Values of minimum direct gaps for crystals that contain selenium

Here 16 crystals that contain selenium are listed with minimum direct gaps. These values were calculated in VASP 6.6.1 with SCAN. These calculations start from structures relaxed with r2SCAN. The mean atomic mass is taken from the formula, not from the calculations.

| crystal | minimum direct gap (eV) | mean atomic mass (u) |
|---|---|---|
| Mg2SeS (Cm) | 3.57 | 40 |
| MgSe (rock salt) | 3.41 | 52 |
| Zn3SeS2 (Cm) | 2.22 | 57 |
| Zn4BeSe5 (I-4) | 2.26 | 67 |
| Mg3Te2Se (P3m1) | 2.42 | 68 |
| Rb5NaSe3 (P-62m) | 1.47 | 76 |
| Zn2CdSe3 (P3m1) | 1.21 | 80 |
| Zn3Te2Se (P3m1) | 0.88 | 88 |
| Cd5TeSe2S2 (I-4m2) | 0.80 | 91 |
| Sb2Se3 (Pnma) | 1.08 | 96 |
| Hf4TeSe2S5 (Cm) | 0.28 | 97 |
| Cs5NaSe3 (P-62m) | 1.53 | 103 |
| Cd2TeSe (P3m1) | 0.50 | 108 |
| Zn2PbTe2Se (Cm) | 1.09 | 112 |
| Bi2Se3 (Pnma) | 1.14 | 131 |
| Pb5TeSe2S2 (I-4m2) | 0.66 | 139 |

Where the mean atomic mass is higher, the minimum direct gap is usually smaller. The tendency fails for Cs5NaSe3 and Zn3Te2Se. The mean atomic mass is 103 u for Cs5NaSe3 and 88 u for Zn3Te2Se. The minimum direct gap is 1.53 eV for Cs5NaSe3 and 0.88 eV for Zn3Te2Se, so that of Cs5NaSe3 is larger. Crystals that contain magnesium number 3. Their minimum direct gap averages 3.13 eV. The rest average 1.16 eV.